### Computed values of lattice parameter b and volume per atom across crystals of space group Ama2 that contain tungsten

Calculations with r2SCAN in VASP were carried out for 9 crystals of space group Ama2 that contain tungsten. The table gives the resulting lattice parameter b and volume per atom.

```
crystal   b (Å)  volume per atom (Å³)
TaW      7.3045                  17.3
Ta2PtW   7.2633                  16.8
TaW3     7.2270                  16.7
NbW3     7.2125                  16.7
TaW2Mo   7.2117                  16.7
TiW3     7.1369                  16.2
W3Mo     7.1362                  16.1
WMo      7.1273                  16.1
AlWMo2   7.0295                  15.2
```

At the two ends of the range in volume per atom are AlWMo2, with 15.2 Å³, and TaW, with 17.3 Å³. There is a general tendency for the lattice parameter b to be larger in crystals with a larger volume per atom. Dividing the table into the 4 crystals that contain tantalum and the remainder gives mean volumes per atom of 16.9 Å³ and 16.1 Å³, respectively.